**Calculated values of transverse speed of sound and maximum zone-centre phonon frequency without LO shift across crystals of space group I4mm**

This table collects the calculated transverse speed of sound and maximum zone-centre phonon frequency without LO shift of 9 crystals of space group I4mm. UPET 0.3.1 serves for all calculations, which use PET-OMat-S.

```
crystal     transverse speed of sound (km/s)  max. phonon at Γ, no LO shift (cm⁻¹)
Ti2VC2N                                 5.77                                   656
HfW2Si3Ge3                              3.30                                   388
Hf2NbCN2                                3.59                                   580
YInAg                                   1.75                                   136
NbCrWSi6                                4.57                                   452
LuVHg                                   1.48                                   155
HfTi2C2N                                4.69                                   674
Cu2AuPdSn2                              1.53                                   182
AlCoRu                                  3.37                                   332
```

The highest transverse speed of sound belongs to Ti2VC2N (5.77 km/s) and the lowest transverse speed of sound to LuVHg (1.48 km/s). A higher maximum zone-centre phonon frequency without LO shift mostly goes with a higher transverse speed of sound in this set. The trend does not hold for HfW2Si3Ge3 and AlCoRu. Although the maximum zone-centre phonon frequency without LO shift of HfW2Si3Ge3 is higher (388 cm⁻¹ against 332 cm⁻¹), its transverse speed of sound is lower (3.30 km/s against 3.37 km/s). The 3 crystals that contain carbon have a mean transverse speed of sound of 4.68 km/s, and the remaining ones a mean transverse speed of sound of 2.67 km/s.